Calculations with r2SCAN+D3(BJ) in VASP were carried out for 12 crystals of space group R-3. The resulting mean nearest-neighbour distance and density are summarized in the table. It should be kept in mind that the mean atomic mass follows from the formula and is not a calculated result.

```json
[
  {"crystal": "S", "mean atomic mass (u)": 32.1, "mean nearest-neighbour distance (Å)": 2.06, "density (g/cm³)": 2.30},
  {"crystal": "MgGeH6", "mean atomic mass (u)": 12.9, "mean nearest-neighbour distance (Å)": 1.69, "density (g/cm³)": 2.42},
  {"crystal": "CaGeH6", "mean atomic mass (u)": 14.8, "mean nearest-neighbour distance (Å)": 1.74, "density (g/cm³)": 2.50},
  {"crystal": "ZnGeH6", "mean atomic mass (u)": 18.0, "mean nearest-neighbour distance (Å)": 1.68, "density (g/cm³)": 2.99},
  {"crystal": "SbBr3", "mean atomic mass (u)": 90.4, "mean nearest-neighbour distance (Å)": 2.62, "density (g/cm³)": 4.22},
  {"crystal": "PI3", "mean atomic mass (u)": 102.9, "mean nearest-neighbour distance (Å)": 2.49, "density (g/cm³)": 4.32},
  {"crystal": "LaI3", "mean atomic mass (u)": 129.9, "mean nearest-neighbour distance (Å)": 3.17, "density (g/cm³)": 4.48},
  {"crystal": "Se", "mean atomic mass (u)": 79.0, "mean nearest-neighbour distance (Å)": 2.37, "density (g/cm³)": 4.81},
  {"crystal": "CdPSe3", "mean atomic mass (u)": 76.1, "mean nearest-neighbour distance (Å)": 2.31, "density (g/cm³)": 5.12},
  {"crystal": "Sn2H2O3", "mean atomic mass (u)": 41.1, "mean nearest-neighbour distance (Å)": 1.81, "density (g/cm³)": 5.26},
  {"crystal": "CrSiTe3", "mean atomic mass (u)": 92.6, "mean nearest-neighbour distance (Å)": 2.52, "density (g/cm³)": 5.55},
  {"crystal": "InGeTe3", "mean atomic mass (u)": 114.0, "mean nearest-neighbour distance (Å)": 2.63, "density (g/cm³)": 5.95}
]
```

The largest mean nearest-neighbour distance in the table is found for LaI3 (3.17 Å), and the smallest mean nearest-neighbour distance for ZnGeH6 (1.68 Å). A broad positive relation between mean nearest-neighbour distance and mean atomic mass is seen: the crystals with a larger mean nearest-neighbour distance mostly show a higher mean atomic mass. One deviation is seen for SbBr3 compared with PI3: the mean nearest-neighbour distance is larger for SbBr3 (2.62 Å) than for PI3 (2.49 Å), whereas the mean atomic mass of SbBr3 (90.4 u) is lower than that of PI3 (102.9 u).